The 8 point defects in crystals that contain nitrogen in the table below were treated with PET-OMat-S in UPET 0.3.1, and their calculated distance to the site's neighbours and change in volume per atom are listed.

```
crystal     crystal structure                      defect  mean distance to neighbours (Å)  change in volume (%)
AcN                  wurtzite                    8.33% Si                             3.02                  3.85
Zr3HfN4                  Imm2                    6.25% Cl                             2.50                  3.13
NbVCN                    P3m1                      25% Pb                             2.37                  5.15
Sc3Al2N5                 R-3m  Cd-doped, cell of 40 atoms                             2.29                  2.81
Al3Ga3AsN5                 Cm                    11.1% Zn                             2.06                 −0.05
ScAl3In2N6               P3m1  Zn-doped, cell of 36 atoms                             2.01                 −1.42
Si3Ge2SnN8                 Pm  Ga-doped, cell of 28 atoms                             1.91                  0.67
ZnSiN2                   P3m1   C-doped, cell of 36 atoms                             1.75                  0.31
```

Values of the distance to the site's neighbours range from 1.75 Å for C-doped ZnSiN2 to 3.02 Å for AcN with 8.33% Si. A larger distance to the site's neighbours is, on the whole, accompanied by a larger change in volume per atom. Al3Ga3AsN5 with 11.1% Zn and Ga-doped Si3Ge2SnN8 depart from this pattern: with 2.06 Å against 1.91 Å, Al3Ga3AsN5 with 11.1% Zn has the larger distance to the site's neighbours, yet its change in volume per atom of −0.05 % is smaller than the 0.67 % found for Ga-doped Si3Ge2SnN8.